# Calculated maximum zone-centre phonon frequency without LO shift and heat capacity at 300 K for crystals with the antifluorite structure

For 12 crystals with the antifluorite structure, PET-OMAD-S calculations in UPET yield the maximum zone-centre phonon frequency without LO shift and heat capacity at 300 K shown in the table.

| crystal | max. phonon at Γ, no LO shift (cm⁻¹) | isobaric heat capacity at 300 K (J/(K·mol of atoms)) |
|---|---|---|
| Ca2Pb | 156.31 | 26 |
| In2Au | 116.48 | 26 |
| Rb2S | 145.48 | 26 |
| In2Pd | 150.70 | 25 |
| K2Te | 108.48 | 25 |
| Ga2Pd | 180.65 | 25 |
| Mg2Ge | 249.18 | 24 |
| Al2Pt | 294.70 | 23 |
| Mg2Si | 278.73 | 23 |
| Al2Pd | 278.43 | 23 |
| Ru2P | 378.57 | 23 |
| Be2B | 708.20 | 15 |

- Be2B has the highest maximum zone-centre phonon frequency without LO shift in the table, at 708.20 cm⁻¹, and K2Te the lowest, at 108.48 cm⁻¹.
- A higher maximum zone-centre phonon frequency without LO shift usually goes with a lower heat capacity at 300 K in this set.
- The trend fails for Ca2Pb against K2Te: Ca2Pb leads in maximum zone-centre phonon frequency without LO shift (156.31 cm⁻¹ against 108.48 cm⁻¹), but its heat capacity at 300 K is higher (26 J/(K·mol of atoms) against 25 J/(K·mol of atoms)).
- Down the group, the maximum zone-centre phonon frequency without LO shift drops steadily: Al2Pd 278.43 cm⁻¹, Ga2Pd 180.65 cm⁻¹, In2Pd 150.70 cm⁻¹.